## Results for crystals that contain tellurium: minimum direct gaps

For 12 crystals that contain tellurium, the table lists minimum direct gaps. These are calculated values, obtained with r2SCAN+D3(BJ) in GPAW 26.7.0. The mean atomic mass follows from the formula alone and needs no calculation of this kind.

```
crystal,mean atomic mass (u),minimum direct gap (eV)
TeH2O3 (P1),30,4.242
GaIn3Te2S2 (P3m1),92,0.878
W4TeSe7 (Pm),118,1.282
LaAlTe3 (P3m1),110,0.793
TeCl (C2/m),82,1.148
Te2C (Pbcn),89,1.054
Al8Te2Se3S3 (Cm),50,1.579
Hg4TeSO8 (P2),78,1.918
GaInTeSe (P6_3mc),98,0.382
GaSb3Te2SeS3 (Cm),87,0.632
HgPbTe2 (R3m),166,0.914
BiSb5Te9 (Cm),131,0.357
```

- The minimum direct gap is largest for TeH2O3, at 4.242 eV, and smallest for BiSb5Te9, at 0.357 eV.
- There is a general tendency for the minimum direct gap to be smaller where the mean atomic mass is higher.
- Take W4TeSe7 and GaSb3Te2SeS3, which do not fit: the mean atomic mass of W4TeSe7 is higher (118 u, against 87 u for GaSb3Te2SeS3), whilst its minimum direct gap is larger (1.282 eV, against 0.632 eV).